### Table of point defects in crystals that contain phosphorus with distance to the site's neighbours and change in volume per atom

We calculate distance to the site's neighbours and change in volume per atom for 8 point defects in crystals that contain phosphorus with rev-vdW-DF2, running CP2K, and list the results below.

```
crystal      crystal structure                      defect  mean distance to neighbours (Å)  change in volume (%)
In4SbP3                  P-43m  Si-doped, cell of 32 atoms                           2.5663                  -1.7
Al2PN                      R3m   C-doped, cell of 28 atoms                           2.0156                  -0.2
Nb2AsP                    Imm2                      20% Si                           2.6065                   0.6
TaNb2P3                   Fdd2                    16.7% Zr                           2.5924                   1.0
ZnSnP2                   I-42d   Y-doped, cell of 32 atoms                           2.6786                   1.1
AlB3P4                   P-4m2                    6.25% Se                           2.1738                   1.3
SrPt3P                  P4/nmm  Ba-doped, cell of 30 atoms                           3.3662                   1.4
Ga2In3As3P2                R3m                    16.7% Te                           2.8881                   3.8
```

The distance to the site's neighbours is largest for Ba-doped SrPt3P (3.3662 Å) and smallest for C-doped Al2PN (2.0156 Å). The distance to the site's neighbours and the change in volume per atom tend to rise together here: a larger distance to the site's neighbours usually comes with a larger change in volume per atom. Compare Nb2AsP with 20% Si with AlB3P4 with 6.25% Se: the distance to the site's neighbours of Nb2AsP with 20% Si is larger (2.6065 Å against 2.1738 Å), and still its change in volume per atom is smaller, at 0.6 % against 1.3 %. A close match in distance to the site's neighbours (2.5663 Å for Si-doped In4SbP3, 2.5924 Å for TaNb2P3 with 16.7% Zr) goes with a clear difference in change in volume per atom (-1.7 % against 1.0 %).